Mean nearest-neighbour distance, minimum direct gap and formation energy for a set of crystals of four elements

For 10 crystals of four elements, mean nearest-neighbour distance, minimum direct gap and formation energy were calculated with HSE06 using VASP. The results are given below.

\begin{tabular}{lrrrr}
\hline
crystal & structure & mean nearest-neighbour distance (Å) & minimum direct gap (eV) & formation energy (eV/atom) \\
\hline
LaLuAl2O6 & P-3m1 & 1.94 & 5.397 & -3.2884 \\
MgVSbO6 & Cm & 1.83 & 3.557 & -2.0647 \\
SrZnAsF & P4/nmm & 2.53 & 1.536 & -2.0390 \\
SrGe2PbO6 & Fm-3m & 2.07 & 1.893 & -1.8301 \\
Sr2CuAuO4 & C2/m & 2.09 & 2.858 & -1.6146 \\
CaInAsO & P6\_3mc & 2.29 & 1.587 & -1.5292 \\
Mg2ScCuS4 & I-42m & 2.40 & 3.460 & -1.4296 \\
MgCd3Se2S2 & R3m & 2.57 & 1.849 & -0.9244 \\
MgPb2SeS2 & I4/mmm & 2.70 & 1.787 & -0.8184 \\
AlCdAgTe3 & Cm & 2.68 & 1.294 & -0.5071 \\
\hline
\end{tabular}

Crystals with a higher formation energy tend to have a larger mean nearest-neighbour distance as well. Sr2CuAuO4 and SrZnAsF do not follow this tendency. Sr2CuAuO4 has the higher formation energy (-1.6146 eV/atom against -2.0390 eV/atom), but its mean nearest-neighbour distance is smaller (2.09 Å against 2.53 Å).

The formation energy of MgVSbO6 (-2.0647 eV/atom) is close to that of SrZnAsF (-2.0390 eV/atom), while their mean nearest-neighbour distances are 1.83 Å and 2.53 Å. The mean nearest-neighbour distance ranges from 1.83 Å for MgVSbO6 to 2.70 Å for MgPb2SeS2.